Below are 9 point defects in crystals that contain niobium with their outward shift of the neighbours and maximum shift of a host atom. The values come from PET-MAD-S 1.6 calculations in UPET.

```
crystal,crystal structure,defect,mean outward shift of neighbours (Å),max. shift of a host atom (Å)
NbSeS,–,"Se-on-Nb antisite, sheet, cell of 36 atoms",0.19,0.3
ZrNbN2,P-6m2,"Nb vacancy, cell of 35 atoms",0.13,0.1
TaNbN2,Pmm2,"Ta vacancy, cell of 31 atoms",0.11,0.1
NbGe2,P6_222,"Nb-on-Ge antisite, cell of 27 atoms",0.02,0.1
TiNb2Mo2N5,P3m1,"Ti-on-Mo antisite (site 1 of 2), cell of 40 atoms",0.02,0.0
Hf3Nb5N8,Pmm2,"N vacancy (site 1 of 4), cell of 31 atoms",-0.01,0.0
Nb2W,P-3m1,"W-on-Nb antisite, +1% biaxial strain in the (0001) plane, cell of 27 atoms",-0.03,0.0
TiTaNb3Ru5,Pm,"Ru vacancy (site 3 of 5), cell of 29 atoms",-0.03,0.1
Hf3NbN4,Pm-3m,"Hf-on-Nb antisite, cell of 32 atoms",-0.04,0.0
```

The extremes of outward shift of the neighbours are the Se-on-Nb antisite in NbSeS with 0.19 Å and the Hf-on-Nb antisite in Hf3NbN4 with -0.04 Å. On the whole, the outward shift of the neighbours is larger where the maximum shift of a host atom is larger. The tendency does not hold for the Ru vacancy in TiTaNb3Ru5 and the Ti-on-Mo antisite in TiNb2Mo2N5. Although the Ru vacancy in TiTaNb3Ru5 has the larger maximum shift of a host atom of the two (0.1 Å, 0.0 Å), its outward shift of the neighbours of -0.03 Å is smaller than the 0.02 Å of the Ti-on-Mo antisite in TiNb2Mo2N5.